## A table of crystals that contain potassium with their minimum direct gaps

For 17 crystals that contain potassium, the minimum direct gaps given below were calculated with HSE06@PBE using GPAW. The geometries come from an earlier relaxation with PBE. The formula alone fixes the mean atomic mass, so this column is not a calculated result.

| crystal | structure | minimum direct gap (eV) | mean atomic mass (u) |
|---|---|---|---|
| KClO4 | F-43m | 7.0 | 23 |
| K4NaCl5 | C2/m | 6.3 | 36 |
| KLiTaNbO6 | R3 | 4.5 | 42 |
| KZnP | P6_3/mmc | 1.7 | 45 |
| K2WO4 | spinel | 6.5 | 47 |
| KYS2 | R-3m | 4.2 | 48 |
| K2BrCl | R-3m | 5.6 | 48 |
| KLiBr2 | P4/mmm | 4.4 | 51 |
| KZr2BiO6 | Pmm2 | 4.8 | 53 |
| K2PbO3 | Cmc2_1 | 2.7 | 56 |
| K2PtCl4 | P4/mmm | 3.4 | 59 |
| KMgSb | P4/nmm | 1.9 | 62 |
| K4P3I3 | Cm | 2.7 | 63 |
| K2TeBr6 | Fm-3m | 2.9 | 76 |
| KAgBr2 | P4/mmm | 1.9 | 77 |
| K3SbTe4 | R3c | 1.1 | 94 |
| K2SnI6 | P4/mnc | 1.3 | 106 |

Comparing any two crystals, the one with the larger minimum direct gap usually has the lower mean atomic mass. K2PtCl4 and KZnP go against this tendency: K2PtCl4 has the larger minimum direct gap (3.4 eV against 1.7 eV), yet its mean atomic mass, 59 u, is higher than that of KZnP, 45 u.